### Crystals of three elements: mean nearest-neighbour distance, bulk modulus and Young's modulus

The table below gives the mean nearest-neighbour distance, bulk modulus and Young's modulus of 19 crystals of three elements. I calculated all values with MACE-MPA-0+D3(BJ) in MACE.

```
crystal,structure,mean nearest-neighbour distance (Å),bulk modulus (GPa),Young's modulus (GPa)
InAgSe2,P-4m2,2.626,47,23.93
LiCu7O4,P2/m,1.826,116,27.39
TiSn3Se8,P-3m1,2.677,24,41.09
NaLaTe2,R-3m,3.207,28,45.15
ZnSn7O8,I4mm,2.198,56,52.05
GaInS2,C2/m,2.398,34,57.77
ScAlSe3,P3m1,2.468,41,58.10
CaZn3O4,Amm2,2.015,111,63.83
Mg3AsP,Cmme,2.573,58,71.86
GeSb2O5,Cmc2_1,1.896,59,72.28
Ba3SnO5,I4/mcm,2.310,66,80.74
AlGaS3,C2/m,2.300,84,103.08
Al3AsP2,P3m1,2.369,98,106.04
Ga6AsP5,Cm,2.363,84,106.43
Mo4SeS7,P3m1,2.419,80,107.42
Al2GaP3,Imm2,2.357,96,111.06
SiPbO3,Cmcm,1.955,123,181.66
SiTeO4,Cmmm,1.861,226,204.66
ScGaO3,R3c,1.966,179,205.45
```

The mean nearest-neighbour distance is largest for NaLaTe2 and smallest for LiCu7O4, with values of 3.207 Å and 1.826 Å. A higher bulk modulus usually goes with a smaller mean nearest-neighbour distance in this table. Compared with GeSb2O5, Al3AsP2 has a higher bulk modulus, 98 GPa against 59 GPa. Its mean nearest-neighbour distance, however, is larger: 2.369 Å for Al3AsP2 and 1.896 Å for GeSb2O5. Mg3AsP and GeSb2O5 are almost alike in bulk modulus, at 58 GPa and 59 GPa, while their mean nearest-neighbour distance differs clearly, being 2.573 Å for Mg3AsP and 1.896 Å for GeSb2O5.